# Table of shear modulus and maximum zone-centre phonon frequency without LO shift for crystals of four elements

The shear modulus and maximum zone-centre phonon frequency without LO shift given below were computed for 10 crystals of four elements at the PET-OMAD-S+D3(BJ) level, with UPET used for all runs.

```
crystal,shear modulus (GPa),"max. phonon at Γ, no LO shift (cm⁻¹)"
Mg2ZnCdSe4 (P3m1),14,320.36
Sc2Al3GaN6 (Cm),175,756.20
Mg5Te2Se2S (Imm2),11,336.01
SiGePbN4 (Pm),58,914.24
GaWBiO6 (P312),61,777.55
Al4TeSeS2 (P3m1),20,468.73
AlGaInAs3 (Imm2),30,364.33
AlGaPN (P3m1),52,544.41
YAl2InN4 (R3m),130,704.07
Sc2GaIn2N5 (R3m),102,639.11
```

- Maximum zone-centre phonon frequency without LO shift and shear modulus follow each other loosely: the crystals with a higher maximum zone-centre phonon frequency without LO shift are mostly those with a higher shear modulus.
- A counterexample is given by SiGePbN4 and YAl2InN4. Although SiGePbN4 has the higher maximum zone-centre phonon frequency without LO shift (914.24 cm⁻¹ against 704.07 cm⁻¹), a lower shear modulus is obtained for it (58 GPa against 130 GPa).
- Of all entries, SiGePbN4 has the highest maximum zone-centre phonon frequency without LO shift, at 914.24 cm⁻¹, while Mg2ZnCdSe4 has the lowest maximum zone-centre phonon frequency without LO shift, at 320.36 cm⁻¹.
- When only the 3 crystals that contain selenium are considered, the mean maximum zone-centre phonon frequency without LO shift is 375.03 cm⁻¹. The rest average 671.42 cm⁻¹.